**Table of minimum direct gaps for crystals of two elements**

Using PySCF, the minimum direct gaps of the 8 crystals of two elements collected in this table were computed with B3PW91. The geometries used here come from an earlier relaxation with PBEsol. Unlike the other columns, the mean atomic mass comes from the formula alone, not from the calculations.

```
crystal             mean atomic mass (u)  minimum direct gap (eV)
Li3As (P6_3/mmc)                      24                      3.2
BaCl2 (fluorite)                      69                      7.5
OsAs2 (Pnnm)                         113                      2.1
TlCl (CsCl type)                     120                      3.0
PbSe (rock salt)                     143                      1.1
GaAs (zinc blende)                    72                      1.5
TlBr (CsCl type)                     142                      2.7
Li3Sb (P6_3/mmc)                      36                      3.0
```

At the upper end of the range of minimum direct gap lies BaCl2 with 7.5 eV, and at the lower end PbSe with 1.1 eV. Moving to entries with a higher mean atomic mass, one usually finds that the minimum direct gap is smaller. This does not hold for TlCl compared with GaAs. With a higher mean atomic mass, 120 u versus 72 u, TlCl nonetheless has a larger minimum direct gap, 3.0 eV versus 1.5 eV.